For 7 nitrogen-doped crystals, the distance to the site's neighbours and gap between filled and empty levels were computed at the PBEsol level in the unnamed code and are listed here.

```
crystal    crystal structure                                                                defect  mean distance to neighbours (Å)  gap between filled and empty levels (eV)
KAuS                    Cmcm                                             N-doped, cell of 24 atoms                           1.9784                                     0.448
MgZn3O4                   Cm  N-doped, −2.4% biaxial strain in the (11-20) plane, cell of 32 atoms                           1.9816                                     0.103
ScInCdO4                 R3m                                             N-doped, cell of 28 atoms                           2.0480                                     0.669
MgS                   P6_3mc                                             N-doped, cell of 48 atoms                           2.0931                                     0.032
MgZnCdO3                P3m1                                             N-doped, cell of 36 atoms                           2.1027                                     0.000
MgZnO2                  R-3m                                             N-doped, cell of 28 atoms                           2.1094                                     0.000
Mg2ZnCdO4             P4/mmm                                             N-doped, cell of 32 atoms                           2.1663                                     0.000
```

In most cases, the crystals with the larger distance to the site's neighbours showed the smaller gap between filled and empty levels. N-doped ScInCdO4 and N-doped KAuS went against the tendency. The distance to the site's neighbours was larger for N-doped ScInCdO4 (2.0480 Å) than for N-doped KAuS (1.9784 Å), while the gap between filled and empty levels of N-doped ScInCdO4 (0.669 eV) was larger than that of N-doped KAuS (0.448 eV).